I have now computed mean nearest-neighbour distance and formation energy for 10 crystals of two elements with r2SCAN+SOC, running the unnamed code, and the results are collected in the following table. The mean atomic mass column is taken from the formulas and not from any of the runs.

| crystal | structure | mean nearest-neighbour distance (Å) | formation energy (eV/atom) | mean atomic mass (u) |
|---|---|---|---|---|
| Ti3N | P6_322 | 2.0673 | -1.09 | 39 |
| Al5Rh | I4/mcm | 2.5570 | -0.46 | 40 |
| In2Ru | P4/mmm | 2.7388 | -0.17 | 110 |
| Nb3In | P4/mmm | 2.8728 | -0.09 | 98 |
| Ag3Pd | Cu3Au type | 2.8623 | -0.07 | 108 |
| InAg5 | R32 | 2.9243 | -0.04 | 109 |
| AlCu2 | P4/nmm | 2.4659 | -0.04 | 51 |
| In5Ag | P4/mmm | 3.1384 | 0.01 | 114 |
| RhMo3 | Pm-3n | 2.5508 | 0.01 | 98 |
| Cu3As | Cu3Au type | 2.6208 | 0.04 | 66 |

Broadly, a crystal with a larger mean nearest-neighbour distance also has a higher mean atomic mass in these results. The trend does not hold for Nb3In and In2Ru. Although the mean nearest-neighbour distance of Nb3In is larger (2.8728 Å compared with 2.7388 Å), its mean atomic mass of 98 u is lower than the 110 u of In2Ru.

I compared Al5Rh and RhMo3, whose mean nearest-neighbour distance is almost the same at 2.5570 Å and 2.5508 Å. Their mean atomic mass, however, is clearly different, 40 u for the first and 98 u for the second. Among these results, Ti3N has the smallest mean nearest-neighbour distance (2.0673 Å) and In5Ag the largest mean nearest-neighbour distance (3.1384 Å).